Below are surface energy and mean nearest-neighbour distance for 12 films that contain sulfur. The values were computed with Stillinger-Weber, using LAMMPS.

<table>
<tr><th>crystal</th><th>crystal structure</th><th>film</th><th>surface energy (J/m²)</th><th>mean nearest-neighbour distance (Å)</th></tr>
<tr><td>ZnS(110)</td><td>zinc blende</td><td>11.4 Å</td><td>1.2</td><td>2.34</td></tr>
<tr><td>Zn2TeS(11-20)</td><td>R3m</td><td>8.1 Å</td><td>0.8</td><td>2.43</td></tr>
<tr><td>Zn2CdS3(100)</td><td>Cmc2_1</td><td>5.9 Å</td><td>1.1</td><td>2.37</td></tr>
<tr><td>CdS(110)</td><td>zinc blende</td><td>18.7 Å</td><td>0.9</td><td>2.53</td></tr>
<tr><td>Zn3CdSe2S2(11-20)</td><td>P3m1</td><td>10.0 Å</td><td>0.9</td><td>2.41</td></tr>
<tr><td>ZnHg2TeS2(100)</td><td>Imm2</td><td>6.4 Å</td><td>0.7</td><td>2.47</td></tr>
<tr><td>HgS(110)</td><td>zinc blende</td><td>6.3 Å</td><td>0.7</td><td>2.54</td></tr>
<tr><td>ZnCdSeS(11-20)</td><td>R3m</td><td>6.0 Å</td><td>0.9</td><td>2.43</td></tr>
<tr><td>CdHgS2(11-20)</td><td>P3m1</td><td>8.4 Å</td><td>0.8</td><td>2.53</td></tr>
<tr><td>Cd4Te2SeS(11-20)</td><td>R3m</td><td>11.0 Å</td><td>0.6</td><td>2.65</td></tr>
<tr><td>Cd5Te4S(11-20)</td><td>R3m</td><td>9.0 Å</td><td>0.6</td><td>2.72</td></tr>
<tr><td>Zn2Cd3S5(010)</td><td>Cm</td><td>8.1 Å</td><td>1.0</td><td>2.41</td></tr>
</table>

Cd5Te4S(11-20) has the largest mean nearest-neighbour distance in the table (2.72 Å), ZnS(110) the smallest (2.34 Å). Surface energy and mean nearest-neighbour distance tend to move in opposite directions: where surface energy is higher, mean nearest-neighbour distance is mostly smaller. The tendency does not hold for CdS(110) and Zn2TeS(11-20). Although the surface energy of CdS(110) (0.9 J/m²) is higher than that of Zn2TeS(11-20) (0.8 J/m²), its mean nearest-neighbour distance (2.53 Å) is larger than that of Zn2TeS(11-20) (2.43 Å).